The table lists the band gap, work function, density of states near the Fermi level and layer spacing of 7 sheets that contain selenium, calculated with LDA in CP2K.

```
crystal                    form  band gap (eV)  work function (eV)  DOS within 0.2 eV of the Fermi level (states/eV per atom)  layer spacing (Å)
TiSe2      parallel, Se over Se          0.000                5.46                                                        0.3             6.5378
TiTeSe     parallel, Se over Ti          0.000                5.06                                                        0.4             6.5160
CuSe                   2 layers          0.000                4.97                                                        0.4             6.4454
CoMoSe2S2              2 layers          0.000                4.84                                                        0.7             5.8337
MnPSe3                 2 layers          0.000                4.84                                                        0.4             6.3953
Bi3Se4                 2 layers          0.000                4.76                                                        0.4            12.1786
NiSe                   2 layers          0.000                4.75                                                        1.1             5.1483
```

As a tendency, layer spacing and density of states near the Fermi level move in opposite directions across these crystals. Compare Bi3Se4 and TiSe2: the layer spacing is 12.1786 Å for Bi3Se4 and 6.5378 Å for TiSe2, yet the density of states near the Fermi level of Bi3Se4, 0.4 states/eV per atom, is higher than that of TiSe2, 0.3 states/eV per atom. The largest layer spacing in the table belongs to Bi3Se4 (12.1786 Å), the smallest to NiSe (5.1483 Å).